For 6 crystals of space group Fm-3m that contain fluorine, the lattice parameter a, maximum zone-centre phonon frequency without LO shift and minimum optical phonon frequency come from calculations with MACE-MPA-0 in MACE. The table collects them. The mean atomic mass column is not computed. It is fixed by the chemical formula.

```json
[
  {"crystal": "Cs2NaFeF6", "a (Å)": 8.963, "mean atomic mass (u)": 46, "max. phonon at Γ, no LO shift (cm⁻¹)": 432, "min. optical phonon at Γ (cm⁻¹)": 73.3},
  {"crystal": "Rb2NaFeF6", "a (Å)": 8.717, "mean atomic mass (u)": 36, "max. phonon at Γ, no LO shift (cm⁻¹)": 449, "min. optical phonon at Γ (cm⁻¹)": 70.5},
  {"crystal": "K2NaFeF6", "a (Å)": 8.512, "mean atomic mass (u)": 27, "max. phonon at Γ, no LO shift (cm⁻¹)": 474, "min. optical phonon at Γ (cm⁻¹)": -36.4},
  {"crystal": "Cs2ZnMoF6", "a (Å)": 9.946, "mean atomic mass (u)": 54, "max. phonon at Γ, no LO shift (cm⁻¹)": 476, "min. optical phonon at Γ (cm⁻¹)": -68.4},
  {"crystal": "RbIn2MoF6", "a (Å)": 9.428, "mean atomic mass (u)": 53, "max. phonon at Γ, no LO shift (cm⁻¹)": 505, "min. optical phonon at Γ (cm⁻¹)": -108.5},
  {"crystal": "KIn2MoF6", "a (Å)": 9.270, "mean atomic mass (u)": 48, "max. phonon at Γ, no LO shift (cm⁻¹)": 508, "min. optical phonon at Γ (cm⁻¹)": -83.7}
]
```

At the top of the range in lattice parameter a is Cs2ZnMoF6, with 9.946 Å. At the bottom is K2NaFeF6, with 8.512 Å. The lattice parameter a and the mean atomic mass rank the crystals in the same order throughout.

Consider the series K2NaFeF6 8.512 Å, Rb2NaFeF6 8.717 Å, Cs2NaFeF6 8.963 Å. One element moves down its group, and the lattice parameter a goes up each time. The mean lattice parameter a is 9.548 Å for the 3 crystals that contain molybdenum, and 8.731 Å for the others. In the table of phonon frequencies, a negative value stands for an imaginary frequency. An imaginary frequency means that the structure is not stable in this form.